Calculated density and volume per atom of crystals of space group I4/mcm

Below are density and volume per atom of 15 crystals of space group I4/mcm, calculated with vdW-DF-C09 using SIESTA 5.4.2. Only the mean atomic mass is not calculated. It is fixed by the formula.

```
crystal  density (g/cm³)  volume per atom (Å³)  mean atomic mass (u)
CuAg2             10.024                  15.4                    93
TlSe               8.404                  28.0                   142
In2Cu              8.315                  19.5                    98
SrHfO3             7.717                  13.5                    63
InTe               6.376                  31.6                   121
CdTiO3             6.296                  11.0                    42
InSe               5.898                  27.3                    97
AlInTe2            5.589                  29.5                    99
SrZrO3             5.452                  13.8                    45
TiZnO3             5.182                  10.3                    32
Al2Cu              4.406                  14.8                    39
CaTiO3             4.071                  11.1                    27
KNiF3              4.032                  12.7                    31
KFeF3              3.739                  13.5                    30
KCrF3              3.551                  13.9                    30
```

On the whole, mean atomic mass follows density: where the density is higher, the mean atomic mass tends to be higher. CuAg2 and InTe go against this: CuAg2 has the higher density of the two (10.024 g/cm³ against 6.376 g/cm³), yet its mean atomic mass is lower, 93 u against 121 u. InTe is the less dense of the two even with heavier atoms. The reason is the room they take, 31.6 Å³ per atom compared with 15.4 Å³ for CuAg2, because density is mass per atom over volume per atom. Close in density, at 6.376 g/cm³ and 6.296 g/cm³, the crystals InTe and CdTiO3 are far apart in mean atomic mass, at 121 u and 42 u. Of all entries, CuAg2 has the highest density (10.024 g/cm³) and KCrF3 the lowest (3.551 g/cm³).